Calculated effective hole mass and minimum direct gap of crystals that contain tin

For 10 crystals that contain tin, the effective hole mass and minimum direct gap were calculated with PBE using VASP and are given below.

```
crystal            hole mass (mₑ)  minimum direct gap (eV)
Si5Ge6Sn (Cm)                 0.1                     0.29
Si4Ge5Sn (Imm2)               0.1                     0.34
Sn3As4 (P-43m)                0.4                     0.49
Ge2SnTe2Se (P3m1)             0.2                     0.55
ZnSn3Te3Se (R3m)              0.3                     0.66
Cs2CdSnI6 (P4/m)              0.3                     1.51
NaScSn2O6 (I-42m)             1.1                     1.56
HfCd2SnO6 (R3)                1.5                     1.78
GeSnC14 (P-42m)               0.4                     1.84
SrTi2SnO6 (P4mm)              0.7                     2.25
```

The largest minimum direct gap belongs to SrTi2SnO6 (2.25 eV), the smallest to Si5Ge6Sn (0.29 eV). Crystals with a larger effective hole mass tend to have a larger minimum direct gap as well. Sn3As4 departs from this trend: its effective hole mass of 0.4 mₑ exceeds the 0.3 mₑ of ZnSn3Te3Se, yet its minimum direct gap of 0.49 eV is smaller than the 0.66 eV of ZnSn3Te3Se. Another counterexample involves NaScSn2O6 and GeSnC14. Although NaScSn2O6 has the larger effective hole mass of the two (1.1 mₑ against 0.4 mₑ), its minimum direct gap of 1.56 eV is smaller than the value of 1.84 eV for GeSnC14. The 3 crystals that contain oxygen have a mean minimum direct gap of 1.86 eV, the others one of 0.81 eV.